## Debye temperature, mean nearest-neighbour distance and elastic constant C12 of crystals of space group P6/mmm

For 14 crystals of space group P6/mmm we calculated the Debye temperature, mean nearest-neighbour distance and elastic constant C12 with PET-OMat-S, using UPET. The results are collected in the table below.

| crystal | elastic Debye temperature (K) | mean nearest-neighbour distance (Å) | C12 (GPa) |
|---|---|---|---|
| CaLi9Co2 | 294.4 | 2.652 | 16 |
| SrTiGa4 | 290.1 | 2.689 | 41 |
| LaFe5 | 323.1 | 2.573 | 57 |
| LaFe3Sn2 | 305.2 | 2.760 | 60 |
| CaTiGa4 | 299.6 | 2.696 | 64 |
| WMoO6 | 606.1 | 1.917 | 80 |
| ThFe2H2 | 343.1 | 1.993 | 81 |
| FeNiSn2 | 304.5 | 2.652 | 81 |
| YCo6Ge6 | 446.6 | 2.465 | 91 |
| ZrCo6Si6 | 629.9 | 2.372 | 103 |
| ThRu3Si2 | 419.0 | 2.568 | 108 |
| ThCo2 | 215.3 | 2.533 | 110 |
| TiFe6Si6 | 567.6 | 2.399 | 157 |
| LaOs3Si2 | 317.5 | 2.604 | 167 |

At 2.760 Å, the mean nearest-neighbour distance of LaFe3Sn2 is the largest in the set. The smallest value, 1.917 Å, belongs to WMoO6. Broadly speaking, the mean nearest-neighbour distance and the Debye temperature move in opposite directions: where the former is larger, the latter is usually lower. The comparison of LaFe3Sn2 with ThCo2 runs counter to this trend. Although LaFe3Sn2 has the larger mean nearest-neighbour distance of the two (2.760 Å against 2.533 Å), its Debye temperature is higher (305.2 K against 215.3 K).